# Mean nearest-neighbour distance, density of states near the Fermi level and band gap of single layers

A table of 6 single layers is given below, with the mean nearest-neighbour distance, density of states near the Fermi level and band gap of each. These quantities were computed with PBE+D3, and CP2K was used for the calculations.

```
crystal    mean nearest-neighbour distance (Å)  DOS within 0.2 eV of the Fermi level (states/eV per atom)  band gap (eV)
LaTe3                                   3.2038                                                      0.260            0.0
Al2CuS4                                 2.2604                                                      0.355            0.0
Al2GePbI2                               2.8703                                                      0.350            0.0
AgF2                                    2.1104                                                      0.852            0.0
CuTe                                    2.6173                                                      0.363            0.0
Bi3Se4                                  2.9272                                                      0.327            0.0
```

The mean nearest-neighbour distance ranges from 2.1104 Å for AgF2 to 3.2038 Å for LaTe3. When the crystals are compared in pairs, the one with the larger mean nearest-neighbour distance usually has the lower density of states near the Fermi level. Not all crystals follow the trend, as CuTe and Al2CuS4 show. The mean nearest-neighbour distance is larger for CuTe (2.6173 Å versus 2.2604 Å), but the density of states near the Fermi level of CuTe, 0.363 states/eV per atom, is higher than that of Al2CuS4, 0.355 states/eV per atom.